Bulk modulus, Poisson's ratio and minimum optical phonon frequency of crystals that contain ruthenium

For 6 crystals that contain ruthenium I calculated bulk modulus, Poisson's ratio and minimum optical phonon frequency with PET-OMat-S. The runs were done in UPET, and the results are in the table.

| crystal | bulk modulus (GPa) | Poisson's ratio | min. optical phonon at Γ (cm⁻¹) |
|---|---|---|---|
| RuO2 (rutile) | 258 | 0.32 | 190.6 |
| GaRu3 (Fm-3m) | 232 | 0.39 | 165.2 |
| NbCoNiRu (Pmmm) | 215 | 0.28 | 161.8 |
| NiRhRu2 (Pmmm) | 256 | 0.27 | 137.6 |
| CoRu3Si8 (R-3m) | 166 | 0.40 | 73.6 |
| NbRuN2 (P2/m) | 258 | 0.34 | -226.1 |

The highest minimum optical phonon frequency in the table belongs to RuO2 (190.6 cm⁻¹), the lowest to NbRuN2 (-226.1 cm⁻¹). I see no consistent connection between minimum optical phonon frequency and Poisson's ratio in these data.

Read the minus signs in the phonon frequencies as imaginary frequencies. Where they appear, the structure is not stable in the form used for the calculation.